Minimum direct gap and ionisation energy in a set of films that contain zinc

I calculated the minimum direct gap and ionisation energy of 6 films that contain zinc with HSEsol in the unnamed plane-wave code and list the results in the table below. Before these calculations, I relaxed the crystal structures with a different method, HSE06.

| crystal | crystal structure | film | minimum direct gap (eV) | ionisation energy (eV) |
|---|---|---|---|---|
| MgZn2N2(10-11) | P-3m1 | 10.2 Å | 1.22 | 4.27 |
| Zn2GeSnAs4(100) | I-4 | 5.7 Å | 0.47 | 5.21 |
| MgZn2Hg2Te5(100) | I-4m2 | 8.9 Å | 1.71 | 5.56 |
| Zn4CdTe4Se(100) | Imm2 | 8.6 Å | 2.49 | 5.91 |
| Zn4CdTeSe4(100) | Imm2 | 8.2 Å | 2.36 | 6.02 |
| ZnGeO3(001) | Pnma | 10.0 Å | 3.25 | 8.13 |

In general, the minimum direct gap is larger where the ionisation energy is higher, although the trend is not strict. Compare Zn2GeSnAs4(100) and MgZn2N2(10-11). The ionisation energy of Zn2GeSnAs4(100) is higher (5.21 eV against 4.27 eV), but its minimum direct gap is smaller (0.47 eV against 1.22 eV), contrary to the tendency. I find the highest ionisation energy for ZnGeO3(001) and the lowest for MgZn2N2(10-11), at 8.13 eV and 4.27 eV respectively.